**Results for films that contain antimony: surface energy, work function and mean nearest-neighbour distance**

Calculations with PBEsol in VASP 6.6.1 gave the surface energy, work function and mean nearest-neighbour distance of the 14 films that contain antimony listed here.

```
crystal	crystal structure	film	surface energy (J/m²)	work function (eV)	mean nearest-neighbour distance (Å)
Pb5Sb(10-10)	R32	5.2 Å	0.38	4.11	3.167
YSb(001)	rock salt	18.4 Å	0.63	4.25	3.031
LaSb2(110)	Cmce	4.4 Å	0.56	4.22	2.982
Ca4Sb2Se(11-20)	P-6m2	9.9 Å	0.46	2.26	2.894
LiSbTe2(100)	P-42_1m	3.7 Å	0.39	4.96	2.781
YPtSb(110)	half-Heusler	13.8 Å	1.32	3.64	2.763
Ga2InBiSb2(11-20)	P3m1	6.7 Å	0.47	4.48	2.697
PtSb2(11-20)	P-3m1	7.9 Å	0.97	4.65	2.615
Al2Ga3Sb4As(010)	Cm	6.4 Å	0.63	4.87	2.575
RuSbTe(001)	P2_1/c	12.1 Å	1.09	4.73	2.554
NbFeSb(110)	half-Heusler	8.3 Å	2.20	4.26	2.430
CoSbS(001)	Pbca	11.5 Å	0.88	4.64	2.246
Sb3N5(001)	Cmcm	5.2 Å	1.86	5.30	2.012
SbO2(110)	C2/c	10.1 Å	1.35	5.86	1.981
```

- Crystals with a larger mean nearest-neighbour distance mostly had a smaller work function.
- One exception was LiSbTe2(100): its mean nearest-neighbour distance was larger than that of NbFeSb(110) (2.781 Å against 2.430 Å), yet its work function was larger (4.96 eV against 4.26 eV).
- SbO2(110) had the largest work function in the table (5.86 eV), and Ca4Sb2Se(11-20) had the smallest work function (2.26 eV).